This table gives calculated values of the transverse speed of sound, elastic constant C44 and electronic permittivity for 17 crystals that contain aluminium. The calculations used LDA and were carried out in VASP.

| crystal | structure | transverse speed of sound (km/s) | C44 (GPa) | electronic relative permittivity |
|---|---|---|---|---|
| AlN | zinc blende | 6.01 | 179 | 4.54 |
| Sc2Al3GaN6 | P3m1 | 5.89 | 146 | 7.50 |
| Sc2AlGaO6 | P-6m2 | 4.69 | 123 | 4.28 |
| ScAlInN3 | P3m1 | 4.72 | 119 | 8.08 |
| ScAlO3 | R3c | 5.07 | 111 | 4.22 |
| Al5GaN6 | P31m | 5.63 | 110 | 4.65 |
| AlInO3 | R3c | 4.13 | 101 | 4.13 |
| GaAlN2 | P3m1 | 4.92 | 101 | 5.00 |
| LaScAlBiO6 | R3 | 3.41 | 92 | 5.67 |
| AlInO3 | R32 | 3.96 | 89 | 4.04 |
| Al3AsP2 | I-4m2 | 3.94 | 58 | 8.70 |
| Al3As2P | I-4m2 | 3.58 | 56 | 9.11 |
| AlAs | zinc blende | 3.29 | 53 | 9.48 |
| Al2AsP | R3m | 3.75 | 39 | 8.87 |
| AlSb | zinc blende | 2.63 | 38 | 11.87 |
| AlAuO2 | R-3m | 2.85 | 36 | 8.93 |
| Al2AsP | P3m1 | 3.68 | 34 | 8.88 |

Among the crystals in the table, AlSb has the highest electronic permittivity, at 11.87, and AlInO3 (R32) has the lowest electronic permittivity, at 4.04. Crystals with a higher transverse speed of sound generally have a lower electronic permittivity, although the relation is not strict.

Sc2Al3GaN6 and AlInO3 (R32) do not follow the tendency. The transverse speed of sound is 5.89 km/s for Sc2Al3GaN6 and 3.96 km/s for AlInO3 (R32), so higher for Sc2Al3GaN6, while the electronic permittivity of Sc2Al3GaN6 (7.50) is higher than that of AlInO3 (R32) (4.04). Among the crystals in the table, 5 contain arsenic. Their mean electronic permittivity is 9.01, compared with 6.08 for the remainder.